**Crystals of three elements: calculated maximum atomic spin moment, density of states near the Fermi level and degree of spin polarisation near the Fermi level**

Here we compare 9 crystals of three elements in terms of their maximum atomic spin moment, density of states near the Fermi level and degree of spin polarisation near the Fermi level. The values were computed with LDA, using GPAW. The crystal structures had been relaxed beforehand with PBEsol. The mean atomic mass is included for reference. It comes from the formula, not from the calculations.

```
crystal    structure  max. spin moment of an atom (μB)  mean atomic mass (u)  DOS within 0.2 eV of the Fermi level (states/eV per atom)  degree of spin polarisation (%)
FeNiPd2       P4/mmm                             3.009                  81.8                                                       0.89                            64.65
MnCo2Pb      Heusler                             3.063                  95.0                                                       0.37                            65.05
Cs2MoCl6       Fm-3m                             1.502                  63.8                                                       0.72                           100.00
AlCoCu          Imma                             0.904                  49.8                                                       1.06                            61.72
CuSnO3           R-3                             0.593                  46.1                                                       0.55                            95.67
MnFeNi6        Fm-3m                             2.914                  57.9                                                       0.89                            20.96
CaMn2Sb2       P-3m1                             2.662                  78.7                                                       1.12                            35.23
Mn4HgPb        P-6m2                             3.155                 104.6                                                       1.02                            17.72
Fe3Pd3Pt2      P-4m2                             2.870                 109.6                                                       1.00                            45.78
```

The degree of spin polarisation near the Fermi level spans a range from 17.72 % for Mn4HgPb to 100.00 % for Cs2MoCl6. There is a general tendency for the degree of spin polarisation near the Fermi level to be lower where the density of states near the Fermi level is higher. One exception is AlCoCu: its density of states near the Fermi level of 1.06 states/eV per atom is higher than that of MnFeNi6 (0.89 states/eV per atom), but its degree of spin polarisation near the Fermi level, 61.72 %, is higher than the 20.96 % of MnFeNi6. The same kind of deviation appears for Cs2MoCl6 relative to MnCo2Pb. Here Cs2MoCl6 has the higher density of states near the Fermi level, 0.72 states/eV per atom against 0.37 states/eV per atom, and yet a degree of spin polarisation near the Fermi level of 100.00 %, which is higher than the value of 65.05 % for MnCo2Pb. A useful split is between the 4 crystals that contain manganese and the others. The mean degree of spin polarisation near the Fermi level is 34.74 % for the former and 73.56 % for the latter.